The table lists Fermi velocity and density of states near the Fermi level for 8 crystals of two elements, calculated with LDA in ABINIT. Structure relaxation precedes these calculations and uses PBE. The atomic mass column needs no calculation. Each value derives from the formula.

| crystal | mean atomic mass (u) | mean Fermi velocity (×10⁵ m/s) | DOS within 0.2 eV of the Fermi level (states/eV per atom) |
|---|---|---|---|
| YB2 (P6/mmm) | 36.8 | 5.971 | 0.334 |
| WC (WC type) | 97.9 | 5.181 | 0.151 |
| SrGe2 (I4/mmm) | 77.6 | 4.766 | 0.512 |
| MoN (I4/mmm) | 55.0 | 4.701 | 0.475 |
| Hf2Pd (I4/mmm) | 154.5 | 4.561 | 0.645 |
| Ge3Pb (P3m1) | 106.3 | 4.225 | 0.215 |
| NbC (WC type) | 52.5 | 3.617 | 0.833 |
| NbP (WC type) | 61.9 | 3.075 | 0.272 |

In this set, densities of states near the Fermi level do not follow Fermi velocities in any clear way. The highest Fermi velocity belongs to YB2 (5.971 ×10⁵ m/s), the lowest to NbP (3.075 ×10⁵ m/s).